The band gap and formation energy of crystals of space group R3

The values in the table below are the band gap and formation energy of 8 crystals of space group R3, calculated with PBEsol using GPAW.

\begin{tabular}{lrr}
\hline
crystal & band gap (eV) & formation energy (eV/atom) \\
\hline
InBN2 & 0.0 & -0.1660 \\
MgHgSi2S6 & 1.3 & -0.6529 \\
MnFeBi2O6 & 0.0 & -1.3367 \\
Zn3TeO6 & 1.2 & -1.3429 \\
Cd2SiGeO6 & 2.0 & -1.7875 \\
TiMn2BiO6 & 0.0 & -1.8394 \\
Mg3ZnSi2Sn2O12 & 3.1 & -2.3095 \\
Sc2Al5InO12 & 4.2 & -2.9697 \\
\hline
\end{tabular}

The band gap tends to move opposite to the formation energy, in the sense that crystals whose formation energy is higher mostly have a smaller band gap. Not every pair fits, though. MgHgSi2S6 has a formation energy of -0.6529 eV/atom and TiMn2BiO6 one of -1.8394 eV/atom, so MgHgSi2S6 is the one with the higher formation energy, and still its band gap of 1.3 eV is larger than the 0.0 eV of TiMn2BiO6.

Band gaps calculated with PBEsol are usually smaller than the measured ones.